Young's modulus, bulk modulus, mean nearest-neighbour distance and Poisson's ratio of crystals that contain sulfur from calculation

This table gives the Young's modulus, bulk modulus, mean nearest-neighbour distance and Poisson's ratio of 9 crystals that contain sulfur. Every value was computed with PBE+D3(BJ) using the unnamed code. Calculations of this kind do not show whether all of these crystals can be made. Some exist only on paper.

\begin{tabular}{lrrrrr}
\hline
crystal & structure & Young's modulus (GPa) & bulk modulus (GPa) & mean nearest-neighbour distance (Å) & Poisson's ratio \\
\hline
WMo3S8 & Pmm2 & 111 & 62.30 & 2.4007 & 0.204 \\
MoSeS & P-3m1 & 103 & 58.29 & 2.4441 & 0.206 \\
PtSnSe2S2 & C2/m & 59 & 38.18 & 2.4854 & 0.242 \\
HfTeS & P6\_3mc & 40 & 35.04 & 2.6623 & 0.310 \\
Sn4Se5S3 & Cm & 52 & 34.37 & 2.6479 & 0.248 \\
Al4TeSe2S & P3m1 & 46 & 30.33 & 2.4716 & 0.247 \\
GaIn3Se3S & Pm & 41 & 28.61 & 2.5416 & 0.257 \\
In4Se3S & R3m & 39 & 28.16 & 2.6304 & 0.272 \\
In4Te3S & Pm & 34 & 23.56 & 2.7302 & 0.261 \\
\hline
\end{tabular}

Mean nearest-neighbour distance and Poisson's ratio tend to rise together here: where the mean nearest-neighbour distance is larger, the Poisson's ratio is usually higher too. Consider PtSnSe2S2 and Al4TeSe2S. Although the mean nearest-neighbour distance of PtSnSe2S2 is larger (2.4854 Å against 2.4716 Å), its Poisson's ratio is lower: 0.242 against 0.247.